Listed below are 7 crystals that contain zinc with their mean nearest-neighbour distance, band gap, density and formation energy. All values were computed with r2SCAN using VASP. Whether each of these crystals can actually be made is not determined by such calculations, and some are known only on paper.

| crystal | structure | mean nearest-neighbour distance (Å) | band gap (eV) | density (g/cm³) | formation energy (eV/atom) |
|---|---|---|---|---|---|
| LuYZn17 | R3m | 2.589 | 0.000 | 7.825 | -0.258 |
| ZnCuSn2O6 | R3 | 2.024 | 0.000 | 6.829 | -1.534 |
| ZnGeO3 | Amm2 | 1.801 | 1.943 | 4.329 | -1.713 |
| SrZn2N2 | P2/m | 2.094 | 0.000 | 5.510 | -0.219 |
| Mg3ZnTe4 | Cmmm | 2.828 | 0.603 | 5.187 | -0.775 |
| Zn4AsPH2O10 | P1 | 1.554 | 3.417 | 4.364 | -1.730 |
| Zn4SiGeO8 | I-4 | 1.774 | 2.928 | 4.952 | -2.016 |

Crystals with a larger band gap tend to have a lower density. An exception is Zn4AsPH2O10: its band gap is larger than that of ZnGeO3 (3.417 eV against 1.943 eV), yet its density is higher (4.364 g/cm³ against 4.329 g/cm³). Within the table, the 4 crystals that contain oxygen show a mean band gap of 2.072 eV, compared with 0.201 eV for those that do not.